### Calculated change in volume per atom, distance to the site's neighbours, substitution energy and maximum gap near the Fermi level of selenium-doped crystals

Below are the change in volume per atom, distance to the site's neighbours, substitution energy and maximum gap near the Fermi level of 9 selenium-doped crystals. They come from HSE06 calculations in the unnamed plane-wave code.

```
crystal     crystal structure                      defect  change in volume (%)  mean distance to neighbours (Å)  substitution energy (eV)  max. gap near the Fermi level (eV)
LiNbO2               P6_3/mmc  Se-doped, cell of 32 atoms                  8.17                            2.434                       5.0                               2.108
Sr2TiO4                I4/mmm  Se-doped, cell of 35 atoms                  6.58                            2.408                       6.1                               2.838
Li7TaO6                    R3  Se-doped, cell of 56 atoms                  4.37                            2.382                       4.2                               4.732
ZnO                 rock salt  Se-doped, cell of 54 atoms                  3.42                            2.367                       4.2                               2.083
Ag3AsS4                Pmn2_1  Se-doped, cell of 32 atoms                  0.81                            2.581                       0.1                               1.524
Ga2S3                    P6_1  Se-doped, cell of 30 atoms                  0.72                            2.431                       0.2                               2.871
CdSiP2                  I-42d  Se-doped, cell of 40 atoms                  0.24                            2.663                       2.4                               1.873
InN                  wurtzite  Se-doped, cell of 48 atoms                  0.18                            2.069                       4.8                               0.576
Ga4SnSb2Te              I-42m  Se-doped, cell of 32 atoms                 -1.26                            2.627                      -0.2                               0.586
```

The change in volume per atom largely follows the maximum gap near the Fermi level. Crystals with a larger maximum gap near the Fermi level mostly show a larger change in volume per atom. An exception is Se-doped Li7TaO6. Its maximum gap near the Fermi level of 4.732 eV is larger than the 2.108 eV of Se-doped LiNbO2. Its change in volume per atom of 4.37 % is smaller than the 8.17 % of Se-doped LiNbO2. The mean change in volume per atom is 5.63 % among the 4 crystals that contain oxygen and 0.14 % among the remaining ones. Se-doped Sr2TiO4 and Se-doped Ga2S3 nearly match in maximum gap near the Fermi level: 2.838 eV against 2.871 eV. In change in volume per atom they do not: 6.58 % against 0.72 %. The largest change in volume per atom in the table belongs to Se-doped LiNbO2 (8.17 %). The smallest change in volume per atom belongs to Se-doped Ga4SnSb2Te (-1.26 %). All defects are neutral. Their energies refer to atoms exchanged with the pure elements.